In this example, FLEUR MaX-R8.1 and WC were used to calculate the net spin moment per atom, degree of spin polarisation near the Fermi level and density of states near the Fermi level for 9 crystals of space group P4/mmm that contain nickel, and the results are collected in the table below. For the geometry, the structures were taken as relaxed earlier with PBEsol.

```
crystal,net moment per atom (μB),degree of spin polarisation (%),DOS within 0.2 eV of the Fermi level (states/eV per atom)
CoNi2PtMo4,0.1,5.7,0.8
MnCoNi6,1.1,59.1,1.2
CoNi,1.1,71.8,1.1
FeCoNiPt,1.4,56.8,0.8
Fe3Ni4Pt,1.4,52.9,0.8
Mn2Fe3Ni,1.5,2.8,1.5
Fe5Ni3Pt2,1.6,45.4,0.7
MnFeNiPt,1.7,31.3,1.2
Fe6CoNi,2.2,33.8,0.9
```

Comparing density of states near the Fermi level and degree of spin polarisation near the Fermi level in this table, no clear relation between the two appears.